**Maximum atomic spin moments for crystals of space group C2/c: calculated values**

Below, the maximum atomic spin moments are listed for 12 crystals of space group C2/c. These values were obtained from calculations with r2SCAN in VASP 6.6.1. The crystal structures had been relaxed with PBE+U before these calculations were made. No calculation was needed for the mean atomic mass, since it follows from the formula.

| crystal | max. spin moment of an atom (μB) | mean atomic mass (u) |
|---|---|---|
| Ba2MnO3 | 4.26 | 62.9 |
| Mn2InCuO6 | 3.58 | 38.4 |
| NaCdFe2F9 | 4.27 | 32.2 |
| Na2Li3VO5 | 0.00 | 18.0 |
| Ta2Zn2CrO8 | 3.67 | 51.7 |
| CsFe2F5 | 3.71 | 42.4 |
| NiCu2F5 | 1.75 | 35.1 |
| Mn2S3O8 | 4.58 | 25.7 |
| MnSbO2F2 | 3.79 | 41.1 |
| CsRb3Fe2O5 | 3.84 | 52.8 |
| Na2Mn3GaO8 | 3.77 | 29.2 |
| RbNiCuF6 | 1.75 | 35.7 |

The largest maximum atomic spin moment in the table is found for Mn2S3O8 (4.58 μB), and the smallest for Na2Li3VO5 (0.00 μB). Within this table, the mean atomic mass gives no clear indication of the maximum atomic spin moment. For the 5 crystals that contain manganese, the mean maximum atomic spin moment is 4.00 μB. For the remaining ones, it is 2.71 μB. It cannot be concluded from these calculations that all of the crystals can be made. Some of them have so far existed only on paper.